We look at 6 films that contain aluminium in this table. The columns hold the electron affinity and ionisation energy. Every value was calculated with CP2K 2026.2 using LDA. Keep in mind where the structures come from. They were relaxed earlier with PBE.

| crystal | crystal structure | film | electron affinity (eV) | ionisation energy (eV) |
|---|---|---|---|---|
| AlP(11-20) | wurtzite | 15.5 Å | 4.0 | 5.831 |
| AlIn2Cu3O6(100) | C2/m | 14.3 Å | 6.0 | 6.114 |
| GaAlN2(100) | Pmn2_1 | 9.5 Å | 3.9 | 6.162 |
| CaAl2SiPb(11-20) | P3m1 | 6.5 Å | 4.1 | 4.123 |
| InAlSb2(11-20) | P3m1 | 4.5 Å | 3.9 | 5.383 |
| AlGa2P3(010) | Imm2 | 11.7 Å | 4.6 | 5.631 |

Look at the electron affinity and ionisation energy columns side by side. No clear trend appears in this set.